## Table of mean nearest-neighbour distance, density, lattice parameter c and minimum direct gap for crystals with the wurtzite structure

The table lists 7 crystals with the wurtzite structure. For each, it gives the mean nearest-neighbour distance, density, lattice parameter c and minimum direct gap. The values were calculated with rSCAN in VASP 6.6.1.

```
crystal	mean nearest-neighbour distance (Å)	density (g/cm³)	c (Å)	minimum direct gap (eV)
AlSb	2.67	4.181	7.184	1.35
ZnSe	2.45	5.268	6.569	1.89
ZnS	2.33	4.139	6.238	2.78
ZnTe	2.65	5.605	7.099	1.79
BP	1.95	2.993	5.283	2.93
ZnO	1.97	5.706	5.220	1.24
AcN	2.54	8.039	6.269	1.00
```

A larger minimum direct gap generally went with a lower density. This was a tendency, not a strict rule. An exception appeared with ZnSe. Its minimum direct gap of 1.89 eV exceeded the 1.35 eV of AlSb. Its density of 5.268 g/cm³ was nonetheless higher than that of AlSb, which was 4.181 g/cm³.

In ZnO 1.24 eV, ZnS 2.78 eV, ZnSe 1.89 eV, ZnTe 1.79 eV, one element moved down its group. The minimum direct gap followed no single direction. The largest minimum direct gap belonged to BP. It came to 2.93 eV. The smallest belonged to AcN, at 1.00 eV.